We calculate the maximum atomic spin moments of 6 crystals of space group R32 with LDA, using SIESTA, and collect the results in the table below. The structures come from an earlier relaxation with PBEsol, not with the method used here. Unlike the other columns, the mean atomic mass comes from the chemical formula, not from a calculation.

| crystal | max. spin moment of an atom (μB) | mean atomic mass (u) |
|---|---|---|
| Cr3Pt2W3 | 0.6 | 137 |
| VMnO3 | 3.9 | 31 |
| NaSr6LiIr2O12 | 0.7 | 51 |
| VGaO3 | 1.8 | 34 |
| SrHfFe2O6 | 2.5 | 47 |
| MnZnO3 | 2.5 | 34 |

The maximum atomic spin moment and the mean atomic mass mostly move in opposite directions: where the maximum atomic spin moment is larger, the mean atomic mass is usually lower. The tendency breaks for SrHfFe2O6 and VGaO3. With 2.5 μB against 1.8 μB, the maximum atomic spin moment of SrHfFe2O6 is larger, yet its mean atomic mass (47 u) is higher than that of VGaO3 (34 u).